Crystals that contain thallium: elastic constant C33, shear modulus and mean nearest-neighbour distance

Here are 9 crystals that contain thallium, each with its elastic constant C33, shear modulus and mean nearest-neighbour distance as calculated with MACE-MPA-0 in MACE.

| crystal | C33 (GPa) | shear modulus (GPa) | mean nearest-neighbour distance (Å) |
|---|---|---|---|
| Ti12Zn2TlSn (P-6m2) | 195.4 | 23.1 | 2.889 |
| ScTlTeSe (R3m) | 60.7 | 20.3 | 2.951 |
| LiLa2ZnTl2 (P-6m2) | 41.6 | 23.4 | 3.042 |
| Tl3BrCl2 (P-6m2) | 34.2 | 4.9 | 3.309 |
| Tl3I2Br (P-6m2) | 26.2 | 5.3 | 3.495 |
| AlIn2TlSb4 (P-4m2) | 55.3 | 16.6 | 2.808 |
| Tl2ICl (P4/mmm) | 34.1 | 6.4 | 3.446 |
| Tl2CuAgS4 (I-4) | 55.6 | 14.2 | 2.417 |
| CsTlI2 (P4/mmm) | 26.4 | 6.0 | 3.828 |

The shear modulus mostly goes up with the elastic constant C33. The tendency does not hold for ScTlTeSe and LiLa2ZnTl2. With 60.7 GPa, ScTlTeSe has a higher elastic constant C33 than LiLa2ZnTl2 (41.6 GPa), while its shear modulus, 20.3 GPa, is lower than that of LiLa2ZnTl2 (23.4 GPa).

Tl3BrCl2 and CsTlI2 break the pattern too. With 34.2 GPa, Tl3BrCl2 has the higher elastic constant C33 of the two, while CsTlI2 has 26.4 GPa. Even so, Tl3BrCl2 has the lower shear modulus: 4.9 GPa, compared with 6.0 GPa for CsTlI2. Crystals that contain iodine (3 of them) average 5.9 GPa in shear modulus, against 17.1 GPa for the remainder.